Calculated distance to the site's neighbours and change in volume per atom of indium-doped crystals

The distance to the site's neighbours and change in volume per atom of 6 indium-doped crystals were calculated with HSE06 in VASP 6.6.1 and are tabulated below.

```
crystal     crystal structure                      defect  mean distance to neighbours (Å)  change in volume (%)
MgSe                rock salt  In-doped, cell of 54 atoms                            2.810                   1.0
PbSe2                  I4/mcm  In-doped, cell of 24 atoms                            3.131                  -1.2
ZnCdSn2As4                I-4  In-doped, cell of 40 atoms                            2.650                   1.7
AlAgO2               P6_3/mmc  In-doped, cell of 32 atoms                            2.100                   4.2
CdSe                rock salt  In-doped, cell of 54 atoms                            2.787                   0.3
BN                zinc blende  In-doped, cell of 54 atoms                            1.901                   5.2
```

In-doped PbSe2 has the smallest change in volume per atom (-1.2 %), and In-doped BN the largest (5.2 %). A larger change in volume per atom tends to go with a smaller distance to the site's neighbours. The tendency does not hold for In-doped MgSe and In-doped CdSe: the change in volume per atom of In-doped MgSe is larger (1.0 % against 0.3 %), while its distance to the site's neighbours is larger (2.810 Å against 2.787 Å). The mean change in volume per atom is 0.0 % for the 3 crystals that contain selenium and 3.7 % for the remainder.